Using UPET and PET-OMAD-S, we obtained the transverse speed of sound, mean nearest-neighbour distance, bulk modulus and shear modulus of 7 crystals of space group Amm2 that contain ruthenium, listed in the table that follows.

| crystal | transverse speed of sound (km/s) | mean nearest-neighbour distance (Å) | bulk modulus (GPa) | shear modulus (GPa) |
|---|---|---|---|---|
| Ti4TaNbRu6 | 2.953 | 2.6578 | 220.6 | 88.52 |
| Ti2Ru3MoSi3 | 3.445 | 2.4683 | 215.3 | 91.07 |
| Zr3Ru2WSi3 | 3.364 | 2.5658 | 185.4 | 98.25 |
| V2Ru3MoSi3 | 3.576 | 2.4290 | 233.2 | 102.72 |
| Hf2Ru3MoSi3 | 3.143 | 2.5068 | 214.4 | 103.81 |
| Nb2Ru3MoSi3 | 3.527 | 2.4745 | 236.8 | 108.02 |
| Ta2Ru3MoSi3 | 3.188 | 2.4716 | 246.4 | 111.90 |

On the whole, the transverse speed of sound falls as the mean nearest-neighbour distance rises. One departure concerns Zr3Ru2WSi3 and Hf2Ru3MoSi3. With 2.5658 Å, Zr3Ru2WSi3 has a larger mean nearest-neighbour distance than Hf2Ru3MoSi3 with 2.5068 Å, but its transverse speed of sound is higher: 3.364 km/s compared with 3.143 km/s. In the series V2Ru3MoSi3 2.4290 Å, Nb2Ru3MoSi3 2.4745 Å, Ta2Ru3MoSi3 2.4716 Å, where only one element changes down its group, the mean nearest-neighbour distance neither rises nor falls consistently.

These results say nothing about whether every crystal here can be made. Some are known only from calculations.